This table collects calculated gap between filled and empty levels and substitution energy for 14 tellurium-doped crystals. The method throughout is rVV10, and the program is the unnamed code.

\begin{tabular}{lrrrr}
\hline
crystal & crystal structure & defect & gap between filled and empty levels (eV) & substitution energy (eV) \\
\hline
InSe & P6\_3/mmc & Te-doped, cell of 32 atoms & 0.000 & 0.5 \\
Bi4Se3 & R-3m & Te-doped, cell of 28 atoms & 0.000 & 0.3 \\
WS2 & P6\_3/mmc & Te-doped, cell of 24 atoms & 0.022 & 5.9 \\
GeS2 & P4\_2/nmc & Te-doped, cell of 24 atoms & 0.029 & 1.0 \\
HfTiSe2S2 & P3m1 & Te-doped, cell of 24 atoms & 0.042 & 1.6 \\
Pb3I5Br & P3m1 & Te-doped, cell of 36 atoms & 0.049 & 2.1 \\
Bi2Se3 & R-3m & Te-doped, cell of 35 atoms & 0.162 & 0.5 \\
GeSe & Pnma & Te-doped, cell of 32 atoms & 0.344 & 1.4 \\
Ga3Se2S & P3m1 & Te-doped, cell of 36 atoms & 0.349 & 0.6 \\
Al3Ga5Se4S4 & P3m1 & Te-doped, cell of 48 atoms & 0.542 & 1.3 \\
InSbS & C2/m & Te-doped, cell of 36 atoms & 0.680 & 0.7 \\
SnS2 & P6\_3mc & Te-doped, cell of 54 atoms & 0.774 & 1.4 \\
SiS2 & CdI2 type & Te-doped, cell of 72 atoms & 0.933 & 1.7 \\
GaS & R-3m & Te-doped, cell of 52 atoms & 0.978 & 1.1 \\
\hline
\end{tabular}

Sorting the table by the substitution energy leaves the gap between filled and empty levels without any clear pattern. Only neutral defects are included. Their energies are given for exchange of atoms with the pure elements.